### The volume per atom and density of crystals that contain zirconium as calculated

I used UPET with PET-OMat-S to calculate the volume per atom and density of 13 crystals that contain zirconium. The table collects the results. No calculation was needed for the mean atomic mass, since the formula fixes it.

```
crystal        structure  mean atomic mass (u)  volume per atom (Å³)  density (g/cm³)
BaZrB2O6             R-3                  34.6                  13.6             4.23
Zr3TiAl3Sn            Pm                  65.1                  19.4             5.59
ZrTi3N4             R-3m                  36.4                  10.2             5.89
ZrTi2VN4          P4/mmm                  36.7                  10.2             5.97
ZrPbTe3         P6_3/mmc                 136.2                  33.2             6.81
ZrNb4C2N3          P-6m2                  52.9                  11.7             7.51
ZrHfSi2           Pmc2_1                  81.5                  17.4             7.76
ZrAg              P4/nmm                  99.5                  20.3             8.15
ZrAg                R-3m                  99.5                  20.2             8.17
ZrWSi2              Pmmm                  82.8                  16.3             8.46
Zr2Hf2Nb2C3N3         Pm                  66.9                  11.9             9.30
ZrCo5PtGe6          Cmm2                  78.2                  13.9             9.33
LaZrHf2             Pmm2                 146.8                  25.4             9.59
```

Of the crystals listed, LaZrHf2 has the highest density (9.59 g/cm³) and BaZrB2O6 the lowest density (4.23 g/cm³). In most pairs of crystals, the one with the higher density also has the higher mean atomic mass. The tendency does not hold for Zr2Hf2Nb2C3N3 and ZrPbTe3. The density of Zr2Hf2Nb2C3N3 is higher (9.30 g/cm³ against 6.81 g/cm³), but its mean atomic mass (66.9 u) is lower than that of ZrPbTe3 (136.2 u). ZrPbTe3 is less dense than Zr2Hf2Nb2C3N3 even though its atoms are heavier. The reason is that they take up more room, with a volume per atom of 33.2 Å³ against 11.9 Å³. Separating out the 3 crystals that contain titanium gives a mean density of 5.82 g/cm³ for them and 7.93 g/cm³ for the rest.